## Calculated maximum atomic spin moment and gap between filled and empty levels of point defects in crystals that contain oxygen

Below are 17 point defects in crystals that contain oxygen with their maximum atomic spin moment and gap between filled and empty levels. I computed every value in GPAW at the HSE06@PBE level. The geometries were relaxed with r2SCAN in a separate step before I ran these calculations.

```
crystal      crystal structure                                      defect  max. spin moment of an atom (μB)  gap between filled and empty levels (eV)
Ba3SrMo4O16                 P1                   F-doped, cell of 48 atoms                              0.69                                       2.1
SiO2                      Fddd                Si vacancy, cell of 35 atoms                              0.59                                       1.5
Mg2Zr3O8                P6_3mc                Zr vacancy, cell of 25 atoms                              0.47                                       1.3
HfGe2SnO8                  I-4  Ge vacancy (site 1 of 2), cell of 23 atoms                              0.45                                       2.2
LuYTa2O8                    C2            H interstitial, cell of 25 atoms                              0.42                                       1.1
HfO2                  I4_1/amd                Hf vacancy, cell of 29 atoms                              0.40                                       2.0
HfGe3O8                   Cmmm                                     6.25% N                              0.32                                       3.5
Ta2O5                     C2/m                                    12.5% Sn                              0.32                                       3.0
GeO2                      Pbcn                   N-doped, cell of 24 atoms                              0.30                                       3.3
HfSnO4                  Pmn2_1                                     6.25% N                              0.28                                       2.4
ZrHfO4                  I4_1/a                                     6.25% N                              0.27                                       2.8
Rb3NbO8                  I-42m                   P-doped, cell of 24 atoms                              0.26                                       2.3
YNbO4                     C2/c                                     12.5% N                              0.25                                       1.7
SiGeO4                      Cm                                     16.7% B                              0.25                                       1.8
NaReO4                  I4_1/a                                     12.5% N                              0.25                                       1.5
Tl2O                         –                              11.1% N, sheet                              0.22                                       0.9
Hf2N2O                    C2/m                                     8.33% C                              0.14                                       1.3
```

Knowing the maximum atomic spin moment of a crystal in this table tells little about its gap between filled and empty levels. In this table HfGe3O8 with 6.25% N reaches the largest gap between filled and empty levels, 3.5 eV, while Tl2O with 11.1% N has the smallest gap between filled and empty levels, 0.9 eV.